### Computed mean nearest-neighbour distance and surface energy for films that contain lanthanum

This table holds calculated mean nearest-neighbour distance and surface energy for 7 films that contain lanthanum, obtained with PET-OMat-S in UPET 0.3.1.

| crystal | crystal structure | film | mean nearest-neighbour distance (Å) | surface energy (J/m²) |
|---|---|---|---|---|
| La2Sb(100) | I4/mmm | 7.0 Å | 3.283 | 0.669 |
| LaI(11-20) | NiAs type | 6.0 Å | 3.282 | 0.481 |
| La2GaIn(110) | P4/mmm | 5.4 Å | 3.220 | 0.715 |
| LiLaBi2(100) | P4/nmm | 6.8 Å | 3.009 | 0.740 |
| LaRu3SiSb(11-20) | P-6m2 | 11.5 Å | 2.610 | 1.367 |
| LaCo2As2(101) | I4/mmm | 3.7 Å | 2.405 | 0.946 |
| LaYO3(11-20) | P3m1 | 7.6 Å | 2.223 | 0.982 |

On the whole, the surface energy fell as the mean nearest-neighbour distance rose, though not in every case. This did not hold for La2Sb(100) and LaI(11-20). La2Sb(100) had a larger mean nearest-neighbour distance (3.283 Å, against 3.282 Å for LaI(11-20)), and yet its surface energy was higher: 0.669 J/m² against 0.481 J/m². The lowest surface energy in the table belonged to LaI(11-20) (0.481 J/m²), the highest to LaRu3SiSb(11-20) (1.367 J/m²).